## Table of crystals of space group P2_1 that contain silicon with their mean nearest-neighbour distance, lattice parameter b and density of states near the Fermi level

Here we compare 9 crystals of space group P2_1 that contain silicon by their mean nearest-neighbour distance, lattice parameter b and density of states near the Fermi level. All values come from calculations with PBE in the unnamed code.

```
crystal   mean nearest-neighbour distance (Å)  b (Å)  DOS within 0.2 eV of the Fermi level (states/eV per atom)
CoPdSiGe                                 2.37   4.58                                                        0.4
CrCoSi2                                  2.31   4.45                                                        0.7
Pt2SiGe                                  2.46   4.65                                                        0.2
CoNiSi2                                  2.34   4.47                                                        0.4
Ni2SiGe                                  2.37   4.54                                                        0.4
Mo2SiGe                                  2.47   4.94                                                        0.7
Pd2SiGe                                  2.50   4.72                                                        0.3
Mn2SiGe                                  2.33   4.61                                                        0.7
CoNiSiGe                                 2.37   4.55                                                        0.5
```

When we move to crystals whose mean nearest-neighbour distance is larger, the lattice parameter b mostly becomes larger too. Compare Ni2SiGe with Mn2SiGe: the mean nearest-neighbour distance is 2.37 Å for Ni2SiGe and 2.33 Å for Mn2SiGe, while the lattice parameter b is 4.54 Å and 4.61 Å. So the crystal with the larger mean nearest-neighbour distance here has the smaller lattice parameter b.